Each of the 7 crystals that contain magnesium below is given with its longitudinal speed of sound and band gap. These were calculated with PBE in the unnamed code.

| crystal | longitudinal speed of sound (km/s) | band gap (eV) |
|---|---|---|
| Li2MgSn (P4/mmm) | 4.208 | 0.0 |
| CaMg2AsN (C2/m) | 5.432 | 0.6 |
| MgZn3Cd2O6 (P31m) | 5.296 | 0.7 |
| Mg4TeSe3 (R3m) | 4.290 | 1.5 |
| Mg4Zn3O7 (C2/m) | 7.492 | 2.1 |
| MgGa2O4 (Imma) | 7.500 | 2.5 |
| SrMgO2 (Pnma) | 5.457 | 3.5 |

The longitudinal speed of sound and the band gap tend to go together. A higher longitudinal speed of sound usually comes with a larger band gap. One exception is CaMg2AsN against Mg4TeSe3. CaMg2AsN has the higher longitudinal speed of sound (5.432 km/s against 4.290 km/s), but its band gap is smaller: 0.6 eV against 1.5 eV. At 3.5 eV, the band gap of SrMgO2 is the largest here. The band gap of Li2MgSn, 0.0 eV, is the smallest.